Calculations with LDA, carried out in SIESTA, gave the elastic constant C13, Drude plasma energy and bulk modulus of 6 crystals of two elements shown in the table.

| crystal | C13 (GPa) | Drude plasma energy (eV) | bulk modulus (GPa) |
|---|---|---|---|
| RhW (P4/mmm) | 232.13 | 7.39 | 345.6 |
| AuPd (P4/mmm) | 203.60 | 6.62 | 207.5 |
| ZnPd (P4/mmm) | 176.84 | 7.52 | 190.6 |
| TiH2 (I4/mmm) | 144.81 | 3.21 | 160.0 |
| ZrH2 (I4/mmm) | 121.74 | 3.78 | 147.0 |
| PtSe2 (CdI2 type) | 53.48 | 3.11 | 78.4 |

Crystals with a higher elastic constant C13 generally had a higher Drude plasma energy, although the trend was not strict. An exception was RhW, whose elastic constant C13 of 232.13 GPa exceeded the 176.84 GPa of ZnPd, while its Drude plasma energy of 7.39 eV was lower than the 7.52 eV of ZnPd. Of the crystals in the table, ZnPd had the highest Drude plasma energy (7.52 eV) and PtSe2 the lowest Drude plasma energy (3.11 eV).